Computed mean nearest-neighbour distance and lattice parameter b for crystals of space group P2/m that contain nitrogen

The table lists the mean nearest-neighbour distance and lattice parameter b of 7 crystals of space group P2/m that contain nitrogen, calculated with PBEsol in VASP. The mean atomic mass is taken from the formulas. It is not an output of the calculations.

| crystal | mean nearest-neighbour distance (Å) | b (Å) | mean atomic mass (u) |
|---|---|---|---|
| Y6ScBN8 | 2.265 | 3.2574 | 43.8 |
| Y6ScAlN8 | 2.339 | 3.3403 | 44.8 |
| Y6ScGaN8 | 2.337 | 3.3480 | 47.5 |
| Y6ScInN8 | 2.371 | 3.3907 | 50.3 |
| Nb2AsNO | 2.182 | 2.8662 | 58.1 |
| ZrWMo2N4 | 2.169 | 2.8954 | 65.4 |
| ZrHf5N6 | 2.235 | 3.1845 | 89.0 |

In most cases, the larger the lattice parameter b, the larger the mean nearest-neighbour distance. Exceptions exist. One is Y6ScGaN8, whose lattice parameter b of 3.3480 Å is larger than the 3.3403 Å of Y6ScAlN8, while its mean nearest-neighbour distance of 2.337 Å is smaller than the 2.339 Å of Y6ScAlN8. The lattice parameter b is largest for Y6ScInN8, at 3.3907 Å, and smallest for Nb2AsNO, at 2.8662 Å. Along Y6ScBN8 3.2574 Å, Y6ScAlN8 3.3403 Å, Y6ScGaN8 3.3480 Å, Y6ScInN8 3.3907 Å, where one element moves down its group, each step brings a rise in lattice parameter b. For the 4 crystals that contain yttrium, the mean lattice parameter b comes to 3.3341 Å. The other crystals average 2.9820 Å.